# Calculated density of states near the Fermi level, density and volume per atom of crystals with the Heusler structure

Listed below are 15 crystals with the Heusler structure together with their density of states near the Fermi level, density and volume per atom, as calculated in GPAW 26.7.0 at the LDA level. The column of mean atomic masses needs no calculation, since it comes straight from the formula.

\begin{tabular}{lrrrr}
\hline
crystal & mean atomic mass (u) & DOS within 0.2 eV of the Fermi level (states/eV per atom) & density (g/cm³) & volume per atom (Å³) \\
\hline
LiIn2Rh & 84.9 & 0.35 & 8.754 & 16.1 \\
ZrAlPd2 & 82.8 & 0.66 & 8.659 & 15.9 \\
TaWMo2 & 139.2 & 0.46 & 14.882 & 15.5 \\
TiRu2Sn & 92.2 & 0.13 & 10.427 & 14.7 \\
TiZnPt2 & 125.9 & 0.68 & 14.583 & 14.3 \\
VGaPt2 & 127.7 & 1.20 & 14.870 & 14.3 \\
Ti2CuMo & 63.8 & 0.77 & 7.512 & 14.1 \\
RuWGe2 & 107.5 & 1.06 & 12.777 & 14.0 \\
TiNi2Sn & 71.0 & 0.63 & 8.859 & 13.3 \\
Ga2CuIr & 98.8 & 0.39 & 12.343 & 13.3 \\
LiGa2Rh & 62.3 & 0.37 & 7.882 & 13.1 \\
LiAl2Rh & 41.0 & 0.37 & 5.185 & 13.1 \\
ScAlNi2 & 47.3 & 0.55 & 6.078 & 12.9 \\
ZnCu2Ge & 66.3 & 0.32 & 8.606 & 12.8 \\
AlGaCo2 & 53.6 & 0.57 & 8.014 & 11.1 \\
\hline
\end{tabular}

The largest volume per atom in the table belongs to LiIn2Rh, at 16.1 Å³, and the smallest to AlGaCo2, at 11.1 Å³. The volume per atom and the mean atomic mass tend to rise together: a larger volume per atom mostly goes with a higher mean atomic mass. One case running against this is LiIn2Rh, whose volume per atom (16.1 Å³) exceeds that of VGaPt2 (14.3 Å³) while its mean atomic mass (84.9 u) is lower than that of VGaPt2 (127.7 u). The 4 crystals that contain gallium have a mean volume per atom of 12.9 Å³, the others a mean of 14.2 Å³. With volumes per atom of 14.1 Å³ and 14.0 Å³, Ti2CuMo and RuWGe2 are close in this respect, yet the mean atomic mass is 63.8 u for the one and 107.5 u for the other.